Below are 10 point defects in crystals that contain carbon with their change in volume per atom, distance to the site's neighbours and substitution energy, calculated with PET-OMat-S using UPET.

| crystal | crystal structure | defect | change in volume (%) | mean distance to neighbours (Å) | substitution energy (eV) |
|---|---|---|---|---|---|
| Si3SnC4 | P-43m | N-doped, cell of 32 atoms | -0.81 | 1.9949 | -1.10 |
| SiC | Pmma | P-doped, cell of 32 atoms | -0.72 | 1.8267 | 1.52 |
| Ta3CN2 | Amm2 | Bi-doped, cell of 36 atoms | 3.03 | 2.4042 | 7.41 |
| Hf2NbCN2 | P3m1 | Mo-doped, cell of 24 atoms | -0.91 | 2.2764 | 3.04 |
| HfTi2CN2 | P-3m1 | V-doped, cell of 24 atoms | -0.69 | 2.1809 | 1.24 |
| Ti3NbC4 | R-3m | P-doped, cell of 32 atoms | 2.81 | 2.3305 | 0.76 |
| GeSn2C | P3m1 | Sb-doped, cell of 36 atoms | 1.74 | 2.7871 | 0.49 |
| Si3GeC4 | P3m1 | B-doped, cell of 32 atoms | 1.60 | 1.9518 | 1.81 |
| TaC | P6_3mc | P-doped, cell of 32 atoms | 2.74 | 2.4258 | 0.32 |
| Si3Ge2Sn2C3 | P3m1 | P-doped, cell of 30 atoms | -2.89 | 1.8712 | 0.71 |

There is a clear tendency here. Where the change in volume per atom is larger, the distance to the site's neighbours is usually larger too. B-doped Si3GeC4 and Mo-doped Hf2NbCN2 run the other way. The change in volume per atom of B-doped Si3GeC4, at 1.60 %, is larger than the -0.91 % of Mo-doped Hf2NbCN2, yet the distance to the site's neighbours of B-doped Si3GeC4 is smaller, at 1.9518 Å against 2.2764 Å. In the table, 4 crystals contain silicon. Their mean change in volume per atom is -0.71 %, compared with 1.45 % for the rest.